# Volume per atom and density for a set of crystals that contain arsenic

The table below lists the volume per atom and density of 19 crystals that contain arsenic, all calculated with MACE-MPA-0 in MACE.

```
crystal              volume per atom (Å³)  density (g/cm³)
GaIn5As4P2 (Pm)                    27.626             5.04
LiZnFe2As2 (P4mm)                  14.431             6.40
TaMn6Al3As3 (P-6m2)                14.093             7.40
Al5SbAsP3 (P1)                     22.688             3.11
GaInSbAs (R3m)                     30.179             5.24
CdHgAsI (R3m)                      35.025             6.10
Ga2BAsP2 (I-4m2)                   18.131             4.38
Cd2GeSnAsP3 (P1)                   25.414             4.77
AlIn2AsP2 (Cm)                     25.329             4.30
B2AsN (P3m1)                       10.071             4.56
SrCaFe4As4 (Cmmm)                  17.406             6.21
Sr2Sn2As3Cl3 (Cm)                  29.818             4.14
Al4Ga2As5P (Cm)                    23.128             3.91
Al4AsPO3 (P-6m2)                   14.481             3.34
Ta3NbV2AsP5 (Cm)                   15.172             8.82
In4As3P (R3m)                      28.899             5.14
Ga5As4P (Cm)                       23.042             4.90
Ba2CoAgAs2 (Pmm2)                  26.834             6.10
NiAs2 (Pa-3)                       15.989             7.22
```

In this table the volume per atom and the density show no clear relation to each other. The relation used here is that density is the mean atomic mass per atom divided by the volume per atom, with u and Å³ giving g/cm³ after multiplying by 1.6605. Despite a very similar volume per atom, 14.431 Å³ and 14.481 Å³, the density of LiZnFe2As2 (6.40 g/cm³) is clearly different from that of Al4AsPO3 (3.34 g/cm³).